Calculated values for crystals of four elements, net spin moment per atom and formation energy

The following table gives calculated net spin moment per atom and formation energy for 11 crystals of four elements. The calculations used PBE and were carried out in Quantum ESPRESSO.

```
crystal     structure  net moment per atom (μB)  formation energy (eV/atom)
La3TiAl2O9     P4/mmm                       0.0                     -3.2185
Al4CdCuO8       F-43m                       0.1                     -2.2967
HfTi2VO8           P2                       0.1                     -2.9538
Ca2NbRuO6        I4/m                       0.1                     -2.3880
Zr2VCoH6         Amm2                       0.1                     -0.3345
Ba2LaFeO6       Fm-3m                       0.3                     -2.3987
Ca2NbFeO6      P4/mmm                       0.3                     -2.4630
LiFe2CuO6         R32                       0.6                     -1.0576
CaFeCoBi2       I-4m2                       0.9                      0.0409
MnFeNi9Pt        P4mm                       1.0                     -0.0884
Mn6Ni2CN       P4/mmm                       1.7                     -0.0797
```

Of the crystals listed, CaFeCoBi2 has the highest formation energy (0.0409 eV/atom) and La3TiAl2O9 has the lowest formation energy (-3.2185 eV/atom). In most rows, a larger net spin moment per atom is paired with a higher formation energy. Treat this as a tendency, not a rule. A counterexample: Ba2LaFeO6 (net spin moment per atom 0.3 μB, formation energy -2.3987 eV/atom) and Zr2VCoH6 (net spin moment per atom 0.1 μB, formation energy -0.3345 eV/atom). The net spin moment per atom of Ba2LaFeO6 is larger, yet its formation energy is lower. Splitting the table by whether the crystals contain oxygen gives a mean formation energy of -2.3966 eV/atom for those 7 crystals and -0.1154 eV/atom for the rest. The calculations cover structures regardless of whether they can be made. Some of these crystals exist only on paper.